Calculated isotopically pure lattice thermal conductivity at 300 K and longitudinal speed of sound for crystals of space group R-3

Below are 6 crystals of space group R-3 with their isotopically pure lattice thermal conductivity at 300 K and longitudinal speed of sound. All values were calculated with PET-OMat-S using UPET 0.3.1.

| crystal | lattice thermal conductivity at 300 K, single isotopes (W/(m K)) | longitudinal speed of sound (km/s) |
|---|---|---|
| CsAlC2O6 | 2.9 | 5.36 |
| KAlC2O6 | 4.9 | 6.53 |
| MgSnO3 | 10.2 | 6.61 |
| MgGeO3 | 12.7 | 7.72 |
| MgTiO3 | 9.0 | 8.45 |
| MgSiO3 | 20.6 | 9.70 |

MgSiO3 has the highest longitudinal speed of sound (9.70 km/s), while CsAlC2O6 has the lowest longitudinal speed of sound (5.36 km/s). Where the isotopically pure lattice thermal conductivity at 300 K is higher, the longitudinal speed of sound is mostly higher too. For MgSnO3 and MgTiO3 the order is different: MgSnO3 has the higher isotopically pure lattice thermal conductivity at 300 K (10.2 W/(m K) versus 9.0 W/(m K)), while its longitudinal speed of sound (6.61 km/s) is lower than that of MgTiO3 (8.45 km/s).